The table below lists density of states near the Fermi level and mean nearest-neighbour distance for 15 crystals of space group Immm. All values were calculated with PBEsol in VASP.

| crystal | DOS within 0.2 eV of the Fermi level (states/eV per atom) | mean nearest-neighbour distance (Å) |
|---|---|---|
| Ga4Mo | 0.248 | 2.44 |
| AgAu2 | 0.261 | 2.85 |
| Sb2S3 | 0.574 | 2.71 |
| CoNi2Sn6 | 0.403 | 2.66 |
| Al3Ga2 | 0.392 | 2.78 |
| ScAgPt2O4 | 0.633 | 2.02 |
| Al3Pb2 | 0.431 | 2.89 |
| Al6Co2Pt | 0.588 | 2.44 |
| Ba2PdO3 | 0.148 | 2.23 |
| CoNi2Si6 | 0.145 | 2.30 |
| Sc3RuC4 | 0.360 | 1.87 |
| Sc3RhC4 | 0.348 | 1.87 |
| CuAg3Sn2 | 0.339 | 2.75 |
| Al3Cu2 | 0.350 | 2.63 |
| Mn3Al4 | 0.721 | 2.48 |

In this set, the density of states near the Fermi level spans 0.145 states/eV per atom (CoNi2Si6) to 0.721 states/eV per atom (Mn3Al4). Across these crystals, the mean nearest-neighbour distance gives little guide to the density of states near the Fermi level.

On average, the density of states near the Fermi level is 0.496 states/eV per atom for the 5 crystals that contain aluminium and 0.346 states/eV per atom for the others. With almost equal mean nearest-neighbour distances of 2.44 Å and 2.48 Å, Ga4Mo and Mn3Al4 still differ clearly in density of states near the Fermi level: 0.248 states/eV per atom against 0.721 states/eV per atom.